The table lists 18 crystals of space group P-4m2 with their Young's modulus, elastic constant C11 and formation energy. All values were calculated with PET-OMat-S in UPET.

```
crystal     Young's modulus (GPa)  C11 (GPa)  formation energy (eV/atom)
LiInTe2                        25         49                     −0.6427
MgHgSe2                        41         68                     −0.7134
Zn2TeSe                        60         86                     −0.5726
KLiHfN2                        64        140                     −0.9599
MnAl2FeSn2                    107        145                     −0.0807
Ti2Al3Co3                     137        169                     −0.3514
TiAl3Co3W                     130        175                     −0.2046
Li12CrMoN8                    162        185                     −0.7819
Zn3Ni3AuPt                    131        197                     −0.2214
MnFeNi4Pd2                    198        219                     −0.0994
MnAl2ReSi2                    162        223                     −0.2421
NiPd2PtSi2                    115        228                     −0.5703
Hf2NiPtGe2                    178        231                     −0.8371
FeCo3Ni3Ru                    225        236                      0.0519
Co3Ni3Ru2                     237        240                      0.1553
FeNi3PdPt3                    204        256                     −0.1285
TiV3Cr8                       181        299                      0.0020
Hf8N5                         248        361                     −1.4328
```

Of all entries, Hf8N5 has the highest Young's modulus (248 GPa). At the other end stands LiInTe2, with 25 GPa. Crystals with a higher elastic constant C11 tend to have a higher Young's modulus as well. The rule is not strict. NiPd2PtSi2 is an exception. Its elastic constant C11 is higher than that of Li12CrMoN8 (228 GPa against 185 GPa). Yet its Young's modulus, 115 GPa, is lower than that of Li12CrMoN8, 162 GPa. On average, the Young's modulus is 84 GPa for the 3 crystals that contain lithium, and 157 GPa for the rest.